For 9 crystals of space group Cm that contain arsenic, the band gaps given below were obtained from r2SCAN+D3(BJ) calculations performed with VASP 6.6.1. These calculations were performed on structures relaxed earlier with r2SCAN. The mean atomic mass is not a calculated quantity but follows directly from the chemical formula.

\begin{tabular}{lrr}
\hline
crystal & band gap (eV) & mean atomic mass (u) \\
\hline
Al4Ga2AsP5 & 1.78 & 39.8 \\
Al2AsP & 1.78 & 40.0 \\
AlGa3As2P2 & 1.65 & 56.0 \\
Al5In2As6P & 1.64 & 60.4 \\
AlGaIn2AsP3 & 1.29 & 61.8 \\
Ga3InAs2P2 & 1.15 & 67.0 \\
Al6SbAs2P3 & 1.02 & 43.9 \\
GaInSbAs & 0.00 & 95.3 \\
Ga3SbAs2P2 & 0.00 & 67.8 \\
\hline
\end{tabular}

For Ga3InAs2P2 and Ga3SbAs2P2, the mean atomic mass is almost equal (67.0 u and 67.8 u), but the band gap is 1.15 eV and 0.00 eV, respectively. Crystals with a higher mean atomic mass tend to have a smaller band gap.

An exception is Al5In2As6P: its mean atomic mass (60.4 u) is higher than that of Al6SbAs2P3 (43.9 u), yet its band gap (1.64 eV) is larger than that of Al6SbAs2P3 (1.02 eV). Separating the 3 crystals that contain antimony from the others gives mean values of the band gap of 0.34 eV and 1.55 eV, respectively.